Calculations with MACE-MPA-0 in MACE gave the volume per atom, maximum zone-centre phonon frequency without LO shift and density of 14 crystals that contain carbon. The table below shows the results. The mean atomic mass is not a calculated result. It follows from the chemical formula.

| crystal | volume per atom (Å³) | mean atomic mass (u) | max. phonon at Γ, no LO shift (cm⁻¹) | density (g/cm³) |
|---|---|---|---|---|
| KLaC2O6 (C2/m) | 14.8 | 29.8 | 1450.8 | 3.34 |
| Si5GeC4 (P3m1) | 12.5 | 26.1 | 834.0 | 3.47 |
| ZrSi3C4 (P3m1) | 12.0 | 27.9 | 778.7 | 3.86 |
| AlGaCO (R3m) | 12.3 | 31.2 | 658.6 | 4.21 |
| Si2GeSnC2 (Imm2) | 15.2 | 45.3 | 680.0 | 4.93 |
| Si4Ge2Pb3C5 (Cm) | 16.9 | 67.1 | 736.9 | 6.61 |
| Mn6SiGeC2 (P4/mmm) | 11.1 | 45.4 | 625.6 | 6.81 |
| Mn3Ga2Fe3C2 (P-4m2) | 11.2 | 49.6 | 630.3 | 7.36 |
| Zr2Nb4C3N3 (P3m1) | 11.5 | 52.7 | 627.7 | 7.60 |
| Nb4Mo2C3N3 (P3m1) | 10.8 | 53.5 | 543.8 | 8.21 |
| Nb2WCN2 (P-6m2) | 10.7 | 68.3 | 566.6 | 10.56 |
| Hf3VCN3 (Amm2) | 11.2 | 80.1 | 574.7 | 11.87 |
| TaNbWC3 (P3m1) | 11.0 | 82.3 | 592.6 | 12.38 |
| HfTaCN (P4/mmm) | 11.5 | 96.4 | 527.9 | 13.94 |

Most crystals with a higher maximum zone-centre phonon frequency without LO shift also show a larger volume per atom. The tendency does not hold for TaNbWC3 and HfTaCN. The maximum zone-centre phonon frequency without LO shift of TaNbWC3 is higher: 592.6 cm⁻¹ against 527.9 cm⁻¹. But its volume per atom is smaller: 11.0 Å³ against 11.5 Å³. Among these crystals, the volume per atom is largest for Si4Ge2Pb3C5 and smallest for Nb2WCN2. The values are 16.9 Å³ and 10.7 Å³. The 4 crystals that contain germanium have a mean volume per atom of 13.9 Å³. The others have a mean of 11.7 Å³.